## Calculated Debye temperature and density of crystals of space group C2

We report here the Debye temperature and density of 14 crystals of space group C2, each calculated with SevenNet-l3i5 in SevenNet. Not all of these crystals are necessarily accessible, since calculations of this kind do not address whether they can be made, and some exist only on paper.

| crystal | elastic Debye temperature (K) | density (g/cm³) |
|---|---|---|
| Mg3Si2GeP6 | 365.5 | 2.469 |
| Si2CO6 | 688.7 | 2.814 |
| SiGe3S8 | 256.0 | 2.854 |
| Cs2AlGaS4 | 140.7 | 3.094 |
| Sc4Se2SO3 | 339.2 | 4.075 |
| HfSi5Ge6 | 250.8 | 4.593 |
| Zn2Ge2As3P | 263.8 | 4.855 |
| Na2TaNbO6 | 310.5 | 4.904 |
| In4SeS5 | 219.4 | 4.929 |
| ZrTiSi3Ge | 459.0 | 5.189 |
| TiNbSi3Ge | 493.5 | 5.534 |
| RbK3Ta4O12 | 289.7 | 5.608 |
| LuYTa2O8 | 409.5 | 8.466 |
| Ta3Si5Ge | 398.3 | 9.313 |

No clear relation between Debye temperature and density is apparent in this table. At 9.313 g/cm³, the density of Ta3Si5Ge is the highest in the table. That of Mg3Si2GeP6, 2.469 g/cm³, is the lowest.